## Results for crystals that contain carbon: density of states near the Fermi level, volume per atom and formation energy

For 6 crystals that contain carbon, the table reports the density of states near the Fermi level, volume per atom and formation energy as calculated with PBEsol in VASP. The mean atomic mass does not come from the calculations. It follows from the formula.

| crystal | structure | DOS within 0.2 eV of the Fermi level (states/eV per atom) | mean atomic mass (u) | volume per atom (Å³) | formation energy (eV/atom) |
|---|---|---|---|---|---|
| Nb2SnC | P6_3/mmc | 0.44 | 79.1 | 15.53 | -0.54 |
| HfW2CN2 | P3m1 | 0.43 | 97.7 | 10.60 | -0.53 |
| Ta2VMoC4 | R-3m | 0.37 | 69.6 | 10.25 | -0.43 |
| NbAlWC | P-3m1 | 0.41 | 78.9 | 13.67 | -0.31 |
| TiTaSiC3 | Imm2 | 0.27 | 48.8 | 9.85 | -0.23 |
| NbSi3Ge2C2 | Amm2 | 0.34 | 43.3 | 15.61 | 0.28 |

Of all entries, Nb2SnC has the highest density of states near the Fermi level (0.44 states/eV per atom) and TiTaSiC3 the lowest density of states near the Fermi level (0.27 states/eV per atom). As a rule, the density of states near the Fermi level is lower where the formation energy is higher, with some exceptions. Against the trend, the density of states near the Fermi level of NbAlWC is higher than that of Ta2VMoC4, 0.41 states/eV per atom against 0.37 states/eV per atom, although its formation energy is higher, -0.31 eV/atom against -0.43 eV/atom.